The following table gathers 12 crystals with the cubic perovskite structure, together with their minimum direct gaps as calculated at the G0W0@LDA level in ABINIT. All calculations start from structures that were relaxed with PBEsol in a previous step. Keep in mind that the mean atomic mass needs no calculation at all: the formula alone determines it.

| crystal | mean atomic mass (u) | minimum direct gap (eV) |
|---|---|---|
| KNbO3 | 36.0 | 3.3 |
| SrZrO3 | 45.4 | 5.5 |
| AgNbO3 | 49.8 | 3.1 |
| SrSnO3 | 50.9 | 4.0 |
| CaHfO3 | 53.3 | 6.0 |
| KTaO3 | 53.6 | 4.3 |
| BaZrO3 | 55.3 | 5.1 |
| SrHfO3 | 62.8 | 6.2 |
| SnPbO3 | 74.8 | 4.2 |
| CsHgF3 | 78.1 | 5.0 |
| CsPbCl3 | 89.3 | 3.2 |
| CsBaI3 | 130.2 | 5.4 |

A plot of the minimum direct gap against the mean atomic mass would show the points scattered without a clear trend. CaHfO3 and KTaO3 have nearly equal mean atomic masses, 53.3 u and 53.6 u, yet quite different minimum direct gaps, 6.0 eV and 4.3 eV.